## Formation energy and band gap for a set of crystals that contain zinc

For this report I calculated the formation energy and band gap of 10 crystals that contain zinc, using LDA in GPAW 26.7.0, and the results are gathered in the table below. The band gaps here come from LDA, which usually underestimates them compared with measurement.

```
crystal    structure  formation energy (eV/atom)  band gap (eV)
CaZn2Sb2       P-3m1                      -0.454          0.000
Mg2ZnCu3        R-3m                      -0.187          0.000
ZnHgS2        P6_3mc                      -0.559          0.393
ZnPbS2           R3m                      -0.559          0.444
ZnCd2Se3       I-4m2                      -0.572          0.582
ZnAlCuSe3         Cm                      -0.625          0.644
ZnInPS           R3m                      -0.497          0.666
Zn2HgS3         Imm2                      -0.695          0.943
ZnAlBiS4         I-4                      -0.700          1.029
ZnAlBS4          I-4                      -0.871          2.807
```

Looking at the formation energy, the two ends of the range are Mg2ZnCu3 at -0.187 eV/atom and ZnAlBS4 at -0.871 eV/atom. Crystals whose formation energy is higher mostly turn out to have a smaller band gap. ZnInPS and ZnCd2Se3 are a case where the tendency fails, since ZnInPS has the higher formation energy (-0.497 eV/atom compared with -0.572 eV/atom) but a band gap that is larger (0.666 eV compared with 0.582 eV).